## A table of surface energy and maximum atomic spin moment for films that contain cobalt

Here we have 12 films that contain cobalt. For each one the table gives the surface energy and maximum atomic spin moment. These are calculated values, from PBEsol runs in VASP.

```json
[
  {"crystal": "AlFe3Co2(110)", "crystal structure": "P4/mmm", "film": "3.9 Å", "surface energy (J/m²)": 2.3, "max. spin moment of an atom (μB)": 2.79},
  {"crystal": "CdCoF4(010)", "crystal structure": "Cmmm", "film": "3.5 Å", "surface energy (J/m²)": 0.6, "max. spin moment of an atom (μB)": 2.72},
  {"crystal": "FeCo(010)", "crystal structure": "Cmme", "film": "4.0 Å", "surface energy (J/m²)": 2.6, "max. spin moment of an atom (μB)": 2.66},
  {"crystal": "FeCo2Ni2(100)", "crystal structure": "C2/m", "film": "10.6 Å", "surface energy (J/m²)": 2.9, "max. spin moment of an atom (μB)": 2.65},
  {"crystal": "La2CoCuO6(11-20)", "crystal structure": "R-3", "film": "5.5 Å", "surface energy (J/m²)": 0.9, "max. spin moment of an atom (μB)": 1.89},
  {"crystal": "Co6Cu(11-20)", "crystal structure": "R-3m", "film": "3.7 Å", "surface energy (J/m²)": 2.7, "max. spin moment of an atom (μB)": 1.86},
  {"crystal": "TaCo2Cu(11-20)", "crystal structure": "P3m1", "film": "4.0 Å", "surface energy (J/m²)": 2.1, "max. spin moment of an atom (μB)": 1.85},
  {"crystal": "CoCu2(001)", "crystal structure": "I4/mmm", "film": "22.0 Å", "surface energy (J/m²)": 1.8, "max. spin moment of an atom (μB)": 1.59},
  {"crystal": "AlCo2Pt(110)", "crystal structure": "Pmmm", "film": "8.5 Å", "surface energy (J/m²)": 1.8, "max. spin moment of an atom (μB)": 1.46},
  {"crystal": "AlCo(11-20)", "crystal structure": "R-3m", "film": "8.0 Å", "surface energy (J/m²)": 2.1, "max. spin moment of an atom (μB)": 1.07},
  {"crystal": "ZrCo2Sn(110)", "crystal structure": "Heusler", "film": "8.8 Å", "surface energy (J/m²)": 1.8, "max. spin moment of an atom (μB)": 0.77},
  {"crystal": "Co2Pd4Si3(010)", "crystal structure": "Amm2", "film": "20.6 Å", "surface energy (J/m²)": 2.2, "max. spin moment of an atom (μB)": 0.77}
]
```

Which crystal has the highest surface energy? It is FeCo2Ni2(100), at 2.9 J/m². The lowest belongs to CdCoF4(010), at 0.6 J/m². In this table, knowing the maximum atomic spin moment of a crystal tells you little about its surface energy. The two are not clearly linked. Compare La2CoCuO6(11-20) and Co6Cu(11-20). Their maximum atomic spin moment is nearly the same: 1.89 μB and 1.86 μB. Their surface energy is clearly not: 0.9 J/m² and 2.7 J/m². Now group the crystals. Take the 3 that contain iron. Their surface energy averages 2.6 J/m². For the rest, the average is 1.8 J/m².